**Calculated substitution energy, distance to the site's neighbours and change in volume per atom for zirconium-doped crystals**

For 11 zirconium-doped crystals, the table gives the substitution energy, distance to the site's neighbours and change in volume per atom as calculated in VASP 6.6.1 at the PBEsol level.

| crystal | crystal structure | defect | substitution energy (eV) | mean distance to neighbours (Å) | change in volume (%) |
|---|---|---|---|---|---|
| LaCuSeO | P4/nmm | Zr-doped, cell of 32 atoms | 2.2 | 2.0628 | −1.7 |
| LuScTa2O8 | P2 | Zr-doped, cell of 24 atoms | 1.3 | 2.1009 | 1.5 |
| ScIn3N4 | Pm-3m | Zr-doped, cell of 32 atoms | 0.7 | 2.2862 | 1.5 |
| Ti5Si3C | P6_3/mcm | Zr-doped, cell of 36 atoms | 0.7 | 2.6602 | 1.5 |
| TiTaRu2 | P4/mmm | Zr-doped, cell of 32 atoms | 0.5 | 2.7048 | 1.3 |
| TiTa2C3 | I4/mmm | Zr-doped, cell of 30 atoms | 0.3 | 2.2644 | 1.5 |
| TiSi | Cmmm | Zr-doped, cell of 32 atoms | 0.2 | 2.8037 | 1.6 |
| HfTiN | Cmmm | Zr-doped, cell of 24 atoms | 0.1 | 2.2241 | 0.3 |
| Ta4CN | P-3m1 | Zr-doped, cell of 24 atoms | 0.0 | 2.2471 | 1.2 |
| Hf3TiAl2C2 | P3m1 | Zr-doped, cell of 32 atoms | 0.0 | 2.2573 | 1.3 |
| TaN | P-62m | Zr-doped, cell of 36 atoms | −0.9 | 2.1021 | 0.5 |

Crystals with a larger change in volume per atom mostly have a larger distance to the site's neighbours as well. Zr-doped LuScTa2O8 and Zr-doped TiTaRu2 go against this tendency. Zr-doped LuScTa2O8 has the larger change in volume per atom (1.5 % against 1.3 %), yet its distance to the site's neighbours is smaller: 2.1009 Å against 2.7048 Å.

The 6 crystals that contain titanium have a mean distance to the site's neighbours of 2.4857 Å, the others a mean of 2.1598 Å. The distance to the site's neighbours ranges from 2.0628 Å for Zr-doped LaCuSeO to 2.8037 Å for Zr-doped TiSi. Defect energies are given for neutral defects, with atoms exchanged with the pure elements.